Computed mean nearest-neighbour distance and band gap in crystals of space group Pmmm that contain germanium

The values in this table were calculated, not taken from elsewhere: mean nearest-neighbour distance and band gap for 8 crystals of space group Pmmm that contain germanium, from WC runs in SIESTA 5.4.2.

| crystal | mean nearest-neighbour distance (Å) | band gap (eV) |
|---|---|---|
| ZrTiSiGe | 2.706 | 0.0 |
| HfWSiGe | 2.649 | 0.0 |
| Ti3TaSi2Ge2 | 2.599 | 0.0 |
| TiTaSiGe | 2.586 | 0.0 |
| Zr2TiGeO8 | 1.972 | 1.3 |
| ZrHfTiGeO8 | 1.969 | 1.4 |
| Hf2TiGeO8 | 1.967 | 1.6 |
| SiGeSn2O8 | 1.924 | 0.5 |

The mean nearest-neighbour distance and the band gap tended to move in opposite directions: where the mean nearest-neighbour distance was larger, the band gap was mostly smaller. This did not hold for ZrHfTiGeO8 compared with SiGeSn2O8. With a larger mean nearest-neighbour distance of 1.969 Å against 1.924 Å, ZrHfTiGeO8 still had a larger band gap, 1.4 eV against 0.5 eV. In terms of mean nearest-neighbour distance, ZrTiSiGe was at the top with 2.706 Å and SiGeSn2O8 at the bottom with 1.924 Å.